The table below lists the mean nearest-neighbour distance and minimum optical phonon frequency of 14 crystals of space group I4/mmm that contain aluminium, which I calculated with r2SCAN in the unnamed plane-wave code.

```
crystal   mean nearest-neighbour distance (Å)  min. optical phonon at Γ (cm⁻¹)
Sc2AlN3                                 2.086                            43.71
Ta2AlRu                                 2.776                            69.25
SrAl4                                   2.800                            70.01
Al6CuPt2                                2.523                            91.22
Sc3Al2N5                                2.107                            97.78
Al3W2                                   2.640                           112.20
TaAl2Ni                                 2.665                           120.13
Al3In                                   2.961                           132.84
NbAl2Ni                                 2.657                           137.43
NbAl3                                   2.711                           174.78
Al3Mo                                   2.671                           203.89
Al2Co                                   2.479                           241.57
Al2Mo                                   2.676                           250.98
Al2Os                                   2.604                           256.60
```

Knowing the mean nearest-neighbour distance of a crystal in this table tells us little about its minimum optical phonon frequency. TaAl2Ni and Al2Mo have nearly the same mean nearest-neighbour distance (2.665 Å and 2.676 Å), but their minimum optical phonon frequency differs clearly: 120.13 cm⁻¹ against 250.98 cm⁻¹.